**Calculated band gap and effective electron mass for single layers**

This data set contains 7 single layers. For each, GPAW with PBE provides the calculated band gap and effective electron mass.

```
crystal     band gap (eV)  electron mass (mₑ)
YBiI6               3.007               2.525
AuBr                2.081               1.745
SnI2                2.041               0.274
Al3GaSe4            2.006               0.486
Mo2Te2SeS           1.165               0.705
Bi5SbTe9            0.856               0.094
GeBi2Te3Se          0.634               0.102
```

Crystals with a larger effective electron mass mostly have a larger band gap as well. The tendency does not hold for Mo2Te2SeS and SnI2. Although Mo2Te2SeS has a larger effective electron mass (0.705 mₑ, against 0.274 mₑ for SnI2), its band gap of 1.165 eV is smaller than the 2.041 eV of SnI2. The 3 crystals that contain tellurium have a mean band gap of 0.885 eV. The others average 2.284 eV.